Volume per atom and formation energy in a set of crystals of four elements

All of the numbers in the following table come from calculations with r2SCAN-L, run in VASP. They give the volume per atom and formation energy of 12 crystals of four elements.

```
crystal               volume per atom (Å³)  formation energy (eV/atom)
Sc2BiSbS4 (C2)                      24.197                     −1.3527
Mg4CdSe3S2 (I-4m2)                  24.986                     −1.3245
Na2AlBSe4 (I-4)                     22.803                     −0.8686
In2CuAsSe2 (I-4m2)                  26.195                     −0.4471
MgGeAsP (I2_12_12_1)                23.295                     −0.3558
SrCaNi8Sn4 (I422)                   16.843                     −0.3072
GaAuPd2Sn (P3m1)                    18.858                     −0.2748
Cu3AsSeS3 (R3m)                     19.256                     −0.2312
Cu3AsSe2S2 (Cmm2)                   20.145                     −0.2040
Cu3AsSe3S (R3m)                     21.016                     −0.1800
WMoSiGe3 (Amm2)                     14.835                      0.0068
WMoSiGe3 (Cm)                       14.836                      0.0071
```

There is a clear inverse trend between the volume per atom and the formation energy. On the whole, the crystals with a larger volume per atom show a lower formation energy. An exception can be found in Cu3AsSe3S and SrCaNi8Sn4. With 21.016 Å³, Cu3AsSe3S has a larger volume per atom than SrCaNi8Sn4 with 16.843 Å³, yet its formation energy (−0.1800 eV/atom) is higher than the formation energy of SrCaNi8Sn4 (−0.3072 eV/atom). If we separate the crystals that contain germanium from the others, we find a mean formation energy of −0.1140 eV/atom for these 3 and −0.5767 eV/atom for the remaining ones. Reading down the column, we find that the formation energy is highest for WMoSiGe3 (Cm), at 0.0071 eV/atom, and lowest for Sc2BiSbS4, at −1.3527 eV/atom.